Here we look at 17 films with (10-10) faces. For each one, the work function and mean nearest-neighbour distance were calculated with PBE, using GPAW.

| crystal | crystal structure | film | work function (eV) | mean nearest-neighbour distance (Å) |
|---|---|---|---|---|
| ZrHf2C3(10-10) | P-3m1 | 5.7 Å | 4.0 | 2.1423 |
| ZrTaB2(10-10) | R-3m | 5.8 Å | 4.2 | 2.1181 |
| TlSe(10-10) | P6_3/mmc | 17.9 Å | 4.8 | 2.9375 |
| TaSiC2(10-10) | P6_3mc | 13.9 Å | 4.0 | 1.9376 |
| PtRu2(10-10) | – | 7 Å, Pt at the surface | 5.4 | 2.6282 |
| InAlN2(10-10) | R-3m | 4.5 Å | 4.5 | 1.9714 |
| Fe3Si2Ge(10-10) | – | 7 Å, Ge at the surface | 4.5 | 2.3621 |
| GeSnF(10-10) | – | 8 Å, H-capped, F at the surface | 6.7 | 2.1011 |
| Li3YBi2(10-10) | P-3m1 | 12.1 Å | 3.7 | 2.8586 |
| TiMoC2(10-10) | R-3m | 4.4 Å | 4.3 | 1.9937 |
| Zn(10-10) | hcp | 13.7 Å | 4.2 | 2.6258 |
| K(10-10) | P6_3/mmc | 12.2 Å | 2.4 | 4.6165 |
| CoGe2(10-10) | CdI2 type | 5.3 Å | 4.5 | 2.3966 |
| CuAuGe2(10-10) | P-3m1 | 3.4 Å | 4.5 | 2.4661 |
| Pt2Ge(10-10) | P-62m | 17.8 Å | 5.0 | 2.5081 |
| PdTe2(10-10) | CdI2 type | 7.1 Å | 4.8 | 2.6657 |
| Ta4W2C3(10-10) | – | 8 Å, W at the surface | 4.0 | 2.1322 |

Of the crystals in the table, K(10-10) has the largest mean nearest-neighbour distance, at 4.6165 Å, and TaSiC2(10-10) has the smallest, at 1.9376 Å. If you compare the work function with the mean nearest-neighbour distance, you will not find any clear pattern here.